### Young's modulus, mean nearest-neighbour distance, effective electron mass and effective hole mass for crystals of space group P31m

Below are Young's modulus, mean nearest-neighbour distance, effective electron mass and effective hole mass of 13 crystals of space group P31m, all computed with PBE in the unnamed code.

| crystal | Young's modulus (GPa) | mean nearest-neighbour distance (Å) | electron mass (mₑ) | hole mass (mₑ) |
|---|---|---|---|---|
| Al3In3SbAs2P3 | 79.57 | 2.53 | 0.07 | 0.1 |
| GaIn5P6 | 84.50 | 2.50 | 0.05 | 0.1 |
| SiGe2Pb3C6 | 213.03 | 2.02 | 0.07 | 0.1 |
| Zn6Te3Se2S | 62.44 | 2.48 | 0.09 | 0.2 |
| Zn6Te3SeS2 | 63.84 | 2.46 | 0.10 | 0.2 |
| Ga6P5N | 135.91 | 2.21 | 0.11 | 0.2 |
| GaB5P6 | 293.59 | 2.01 | 0.31 | 0.3 |
| MgZn3Cd2Se3S3 | 55.25 | 2.47 | 0.14 | 0.4 |
| Mg3Zn3TeSe3S2 | 52.75 | 2.46 | 0.14 | 0.4 |
| Al6AsP5 | 112.03 | 2.39 | 0.33 | 0.4 |
| MgZn3Cd2O6 | 87.74 | 2.02 | 0.14 | 0.4 |
| Mg2Zn3CdSe3S3 | 56.24 | 2.46 | 0.16 | 0.5 |
| Al5GaN6 | 291.93 | 1.91 | 0.28 | 0.6 |

The largest mean nearest-neighbour distance belongs to Al3In3SbAs2P3 (2.53 Å), the smallest to Al5GaN6 (1.91 Å). As mean nearest-neighbour distance rises, Young's modulus mostly falls. Against this tendency, the mean nearest-neighbour distance of Al3In3SbAs2P3 exceeds that of Mg3Zn3TeSe3S2 (2.53 Å against 2.46 Å), while its Young's modulus is higher: 79.57 GPa against 52.75 GPa. GaB5P6 and MgZn3Cd2O6 have nearly the same mean nearest-neighbour distance (2.01 Å and 2.02 Å) but clearly different Young's moduli (293.59 GPa and 87.74 GPa).